This table gives computed ionisation energy and electron affinity for 7 sheets that contain selenium. The calculations used HSE06@PBE as implemented in GPAW 26.7.0. The crystal structures were relaxed beforehand with PBE+D3(BJ).

<table>
<tr><th>crystal</th><th>form</th><th>ionisation energy (eV)</th><th>electron affinity (eV)</th></tr>
<tr><td>ZrHf3Se7S</td><td>2 layers</td><td>5.99</td><td>4.8</td></tr>
<tr><td>WSe2</td><td>4 layers</td><td>4.96</td><td>3.5</td></tr>
<tr><td>WMoSe4</td><td>2 layers</td><td>5.17</td><td>3.5</td></tr>
<tr><td>Ga2TeSe</td><td>2 layers</td><td>5.29</td><td>3.7</td></tr>
<tr><td>Hf3Se2S4</td><td>single layer</td><td>6.36</td><td>4.7</td></tr>
<tr><td>SnSe2</td><td>3 layers</td><td>6.34</td><td>5.1</td></tr>
<tr><td>MoSe2</td><td>5 layers</td><td>5.04</td><td>3.8</td></tr>
</table>

In most cases, the crystals with a higher ionisation energy also have a larger electron affinity. WMoSe4 and MoSe2 form an exception. WMoSe4 leads in ionisation energy, with 5.17 eV against 5.04 eV. Its electron affinity is smaller nonetheless, with 3.5 eV against 3.8 eV.